This table collects calculated values for 13 crystals of space group P4/mmm. The properties shown are Debye temperature, heat capacity at 300 K and Poisson's ratio, and every value comes from PBEsol calculations in Quantum ESPRESSO.

| crystal | elastic Debye temperature (K) | isobaric heat capacity at 300 K (J/(K·mol of atoms)) | Poisson's ratio |
|---|---|---|---|
| Al2NiOs | 495 | 22.5 | 0.26 |
| ZrInN2 | 465 | 21.7 | 0.32 |
| LiScPd2 | 330 | 23.3 | 0.32 |
| CsRbI2 | 100 | 26.3 | 0.30 |
| TaAu | 274 | 25.3 | 0.33 |
| LaYS2 | 337 | 23.8 | 0.30 |
| TiNbH4 | 556 | 9.4 | 0.35 |
| AlCuRh2 | 433 | 23.8 | 0.32 |
| CsRbF2 | 191 | 25.8 | 0.30 |
| Ti2BeRu | 519 | 22.1 | 0.29 |
| Ca2TeS | 320 | 24.7 | 0.23 |
| Mg4SiGe | 486 | 23.2 | 0.19 |
| NaAgCl2 | 219 | 25.8 | 0.36 |

In this table, a higher heat capacity at 300 K mostly comes with a lower Debye temperature. We should read this as a tendency, since not every pair of crystals follows it. Al2NiOs does not follow this pattern. Its heat capacity at 300 K of 22.5 J/(K·mol of atoms) is higher than the 21.7 J/(K·mol of atoms) of ZrInN2, yet its Debye temperature, 495 K, is higher than that of ZrInN2 (465 K). The heat capacity at 300 K spans a range from 9.4 J/(K·mol of atoms) for TiNbH4 up to 26.3 J/(K·mol of atoms) for CsRbI2. These are the lowest and highest values in the table.